This table collects calculated outward shift of the neighbours and maximum gap near the Fermi level for 12 point defects in crystals that contain cadmium, obtained with PBEsol in the unnamed code.

| crystal | crystal structure | defect | mean outward shift of neighbours (Å) | max. gap near the Fermi level (eV) |
|---|---|---|---|---|
| BeCd3Se2S2 | Cmm2 | Cd-on-Be antisite, cell of 32 atoms | 0.349 | 1.182 |
| Mg3Cd3Te2S4 | Pm | Te vacancy (site 1 of 2), cell of 47 atoms | −0.319 | 1.160 |
| ZnCdSeS | Pmm2 | Zn-on-Cd antisite, +0.75% biaxial strain in the (100) plane, cell of 32 atoms | −0.152 | 0.831 |
| Cd2PCl | R3m | Cl vacancy, cell of 27 atoms | −0.579 | 0.381 |
| MnCdTe2 | Cm | Te vacancy (next to 3 Cd and 1 Mn), cell of 31 atoms | −0.408 | 0.526 |
| Cd2TeSe | Cm | Te vacancy (site 1 of 3), cell of 23 atoms | −0.127 | 0.807 |
| Na3Li3CdBr8 | C2/m | Cd-on-Na antisite (site 1 of 2), cell of 30 atoms | 0.040 | 2.920 |
| MgCdI4 | – | Mg-on-Cd antisite, sheet, cell of 36 atoms | −0.051 | 2.395 |
| ZnCdTeSe | Cm | Se vacancy (next to 3 Cd and 1 Zn), cell of 23 atoms | −0.215 | 0.299 |
| Mg2ZnCdO4 | Pmm2 | O vacancy (site 2 of 4), cell of 31 atoms | −0.017 | 1.900 |
| MgZnCd2S4 | P3m1 | S vacancy (next to 3 Cd and 1 Zn), cell of 31 atoms | −0.241 | 1.490 |
| MgCdSeS | P3m1 | Mg vacancy, cell of 35 atoms | −0.137 | 1.395 |

In general, the outward shift of the neighbours is larger where the maximum gap near the Fermi level is larger. The tendency does not hold for the S vacancy in MgZnCd2S4 and the Te vacancy in Cd2TeSe. Although the S vacancy in MgZnCd2S4 has a larger maximum gap near the Fermi level, 1.490 eV against 0.807 eV, its outward shift of the neighbours of −0.241 Å is smaller than the −0.127 Å of the Te vacancy in Cd2TeSe. Another exception concerns the Mg-on-Cd antisite in MgCdI4 and the Cd-on-Be antisite in BeCd3Se2S2. The maximum gap near the Fermi level of the Mg-on-Cd antisite in MgCdI4 is larger (2.395 eV against 1.182 eV), but its outward shift of the neighbours is smaller (−0.051 Å against 0.349 Å for the Cd-on-Be antisite in BeCd3Se2S2). Although the Cd-on-Be antisite in BeCd3Se2S2 and the Te vacancy in Mg3Cd3Te2S4 are close in maximum gap near the Fermi level (1.182 eV against 1.160 eV), their outward shifts of the neighbours are 0.349 Å and −0.319 Å.